Exercise: Young's modulus, density, minimum direct gap and bulk modulus for a set of crystals that contain bromine

The values in the table were not taken from experiment but calculated with rev-vdW-DF2 in VASP: they gave the Young's modulus, density, minimum direct gap and bulk modulus of 13 crystals that contain bromine.

| crystal | Young's modulus (GPa) | density (g/cm³) | minimum direct gap (eV) | bulk modulus (GPa) |
|---|---|---|---|---|
| BaIBr (P3m1) | 13.4 | 4.18 | 3.76 | 12.14 |
| CdPbBr4 (P2/m) | 21.1 | 5.51 | 2.90 | 17.31 |
| ZrPbBr6 (P312) | 11.4 | 4.67 | 2.58 | 10.53 |
| CdPb2Br6 (P3m1) | 18.2 | 5.63 | 2.19 | 16.52 |
| SnPbBr4 (R-3m) | 18.3 | 5.14 | 2.13 | 15.68 |
| GeIBr (P3m1) | 26.0 | 4.78 | 2.06 | 18.27 |
| CdIBr (P3m1) | 22.9 | 5.42 | 2.01 | 18.74 |
| SnIBr (P3m1) | 19.4 | 4.84 | 1.84 | 15.39 |
| SnPbBr6 (P312) | 7.0 | 4.69 | 1.54 | 8.90 |
| TiPbBr6 (P312) | 11.7 | 4.65 | 1.42 | 11.31 |
| GaSBr (Pmmn) | 48.4 | 4.36 | 1.40 | 27.63 |
| In2BrCl (Amm2) | 20.7 | 4.65 | 1.40 | 17.66 |
| La2GeBr2 (R-3m) | 35.7 | 5.10 | 0.45 | 25.09 |

As a rule, though not without exceptions, the crystals with the higher Young's modulus were also those with the higher bulk modulus. This did not hold for SnIBr and CdPb2Br6. Although the Young's modulus was higher for SnIBr (19.4 GPa) than for CdPb2Br6 (18.2 GPa), the bulk modulus of SnIBr (15.39 GPa) was lower than that of CdPb2Br6 (16.52 GPa). At one end of the range stood GaSBr, with a bulk modulus of 27.63 GPa, the highest bulk modulus in the table. At the other end stood SnPbBr6, with 8.90 GPa. The 6 crystals that contain lead had a mean bulk modulus of 13.38 GPa, against 19.27 GPa for the rest.